**Computed Poisson's ratio, Fermi velocity and Debye temperature for crystals that contain hafnium**

We calculated the Poisson's ratio, Fermi velocity and Debye temperature of 11 crystals that contain hafnium with PBE, using VASP, and collected the results in this table.

```
crystal	structure	Poisson's ratio	mean Fermi velocity (×10⁵ m/s)	elastic Debye temperature (K)
HfB	rock salt	0.2819	6.8	386.64
HfAs	rock salt	0.2969	8.1	291.17
HfWSiGe	Pmmm	0.3085	5.4	321.56
HfWC2	P4/mmm	0.2280	7.6	551.71
HfAlC2	P4/mmm	0.2723	4.3	527.93
HfCu	CsCl type	0.4088	2.5	191.12
HfRh3	Cu3Au type	0.2745	4.2	398.35
ScHfRu2	P4/mmm	0.2930	6.1	359.84
ZrHfSi2	P4/mmm	0.3264	3.9	318.59
HfAl	P4/mmm	0.2643	5.1	326.21
HfH2	I4/mmm	0.3895	4.8	286.67
```

The Debye temperature and the Poisson's ratio mostly move in opposite directions, so a higher Debye temperature usually means a lower Poisson's ratio. HfB doesn't follow this tendency: its Debye temperature is higher than that of HfAl (386.64 K against 326.21 K), yet its Poisson's ratio is higher (0.2819 against 0.2643). Among these, HfCu has the highest Poisson's ratio (0.4088) and HfWC2 has the lowest Poisson's ratio (0.2280).